Table of gap between filled and empty levels and maximum shift of a host atom for point defects in crystals that contain tantalum

The table lists gap between filled and empty levels and maximum shift of a host atom for 7 point defects in crystals that contain tantalum, calculated with r2SCAN in VASP 6.6.1.

```
crystal,crystal structure,defect,gap between filled and empty levels (eV),max. shift of a host atom (Å)
Ta3NbO10,P1,"O vacancy (site 8 of 10), cell of 27 atoms",0.72,0.11
Ta2O5,Cmmm,"C interstitial, cell of 29 atoms",2.24,0.66
YTaGe2O8,I-4m2,"Ge vacancy (site 2 of 2), cell of 35 atoms",1.18,0.32
TaSeS,–,"S vacancy, sheet, cell of 35 atoms",0.00,1.12
La2TaNbO8,P2,"La vacancy (site 2 of 2), cell of 23 atoms",1.04,0.28
YTaSi2O8,I-4m2,"Si vacancy (site 2 of 2), cell of 35 atoms",2.44,0.49
TaVO5,Pnma,"H interstitial, cell of 29 atoms",2.28,0.02
```

The maximum shift of a host atom is largest for the S vacancy in TaSeS at 1.12 Å and smallest for the H interstitial in TaVO5 at 0.02 Å. Sorting by maximum shift of a host atom gives no recognizable pattern in gap between filled and empty levels.